Calculations with r2SCAN+rVV10 in VASP give the density and volume per atom of the 14 crystals of three elements shown in the table. Note on the columns: the mean atomic mass is obtained from the formula, not from the calculations.

```
crystal            density (g/cm³)  mean atomic mass (u)  volume per atom (Å³)
MgBe3C8 (Immm)                 2.0                 12.29                10.317
ScBN2 (P-62m)                  3.2                 20.95                10.719
Na2ClF (P4/mmm)                2.4                 25.11                17.309
Be4SeS3 (P-43m)                2.9                 26.40                15.039
FeCoB2 (P2_1/m)                7.3                 34.10                 7.759
TiSiGe (P2)                    5.5                 49.53                14.848
KOs2S6 (Fd-3m)                 4.8                 67.99                23.340
Li2AuPd (Heusler)              9.8                 79.32                13.407
Zn4Te3S (Cm)                   5.4                 84.55                25.853
AlGa2Sb3 (P3m1)                5.1                 88.62                28.809
Ta3W2C5 (R-3m)                14.9                 97.06                10.793
TaW3Se8 (P-6m2)                8.9                113.69                21.140
Pb2SeS (P4/nmm)                7.9                131.36                27.493
TaW3Te8 (Imm2)                 9.3                146.11                26.094
```

As a rule, though not without exception, a crystal with a higher mean atomic mass also has a larger volume per atom. The trend does not hold for every pair. Ta3W2C5 has the higher mean atomic mass (97.06 u against 25.11 u), yet its volume per atom is smaller than that of Na2ClF (10.793 Å³ against 17.309 Å³). Of the crystals in the table, 4 contain sulfur. Their mean volume per atom is 22.931 Å³, against 16.120 Å³ for the others.